The table below lists the minimum optical phonon frequency, formation energy and maximum zone-centre phonon frequency without LO shift of 12 crystals that contain sodium, all calculated with MACE-MPA-0 in MACE 0.3.16.

| crystal | min. optical phonon at Γ (cm⁻¹) | formation energy (eV/atom) | max. phonon at Γ, no LO shift (cm⁻¹) |
|---|---|---|---|
| NaLaS2 (R-3m) | 108.2 | -1.87 | 232.91 |
| NaLaO2 (R-3m) | 96.7 | -2.78 | 403.19 |
| NaMgHBr2 (Pmmm) | 56.5 | -1.16 | 1451.69 |
| NaYBiI (P4/mmm) | 47.0 | -0.96 | 142.67 |
| Na2IBrO6 (Cm) | 21.7 | -0.93 | 809.75 |
| NaSn2BiO6 (P4mm) | -72.5 | -1.61 | 686.10 |
| Na2Li2SeO (R3m) | -74.1 | -1.18 | 410.43 |
| Na7LiO4 (C2/m) | -115.3 | -1.28 | 753.50 |
| NaAgH2O2 (Pm) | -116.7 | -0.99 | 3668.10 |
| NaRhO2 (R-3m) | -122.4 | -1.25 | 559.60 |
| NaAlCuS3 (Imm2) | -244.7 | -0.50 | 409.11 |
| Na2MgGeO4 (Pmm2) | -287.2 | -1.93 | 588.78 |

The formation energy ranges from -2.78 eV/atom for NaLaO2 up to -0.50 eV/atom for NaAlCuS3. The formation energy does not follow the maximum zone-centre phonon frequency without LO shift in any obvious way in this set. Although NaLaO2 and Na2Li2SeO hardly differ in maximum zone-centre phonon frequency without LO shift (403.19 cm⁻¹, 410.43 cm⁻¹), they differ clearly in formation energy (-2.78 eV/atom, -1.18 eV/atom). A negative number in the frequency column should be read as an imaginary frequency. Where one appears, the structure cannot be stable in this form.